**Density, effective hole mass, effective electron mass and formation energy of crystals of four elements**

We look at 11 crystals of four elements. The table gives their density, effective hole mass, effective electron mass and formation energy. The values were calculated in VASP 6.6.1 with PBEsol.

```
crystal,density (g/cm³),hole mass (mₑ),electron mass (mₑ),formation energy (eV/atom)
Rb2KInF6 (Fm-3m),3.835,2.13,0.552,-2.734
TaNbP2O10 (Pm),4.401,3.31,2.659,-2.230
Ba2Ca3As2O2 (I4/mmm),4.415,0.83,0.550,-1.838
Ca2ZrGeO6 (Amm2),4.431,1.66,0.416,-2.794
AlIn5As2P4 (Cm),4.768,0.10,0.045,-0.237
Ga4InAs2P3 (R3m),4.771,0.13,0.065,-0.312
AlGa7As6P2 (Cm),4.834,0.12,0.059,-0.345
Al3In2BN6 (Cm),5.028,0.62,0.255,-0.770
AlGa2Sb2As (Imm2),5.034,0.09,0.039,-0.187
Zn2Pb2Te3S (Pm),6.852,0.35,0.118,-0.342
ZrTi3Pd4Sn4 (P-43m),7.991,0.84,0.760,-0.674
```

Of all the crystals, TaNbP2O10 has the largest effective hole mass. It is 3.31 mₑ. At the other end stands AlGa2Sb2As, with 0.09 mₑ. As a rule, the effective electron mass is larger in the crystals whose effective hole mass is larger. The rule is not strict. The trend fails for Rb2KInF6 and ZrTi3Pd4Sn4. Their effective hole mass values are 2.13 mₑ and 0.84 mₑ. Their effective electron mass values are 0.552 mₑ and 0.760 mₑ. The effective electron mass of Rb2KInF6 is smaller, although its effective hole mass is larger. Take the 3 crystals that contain oxygen. Their effective hole mass is 1.93 mₑ on average. The remaining crystals average 0.55 mₑ.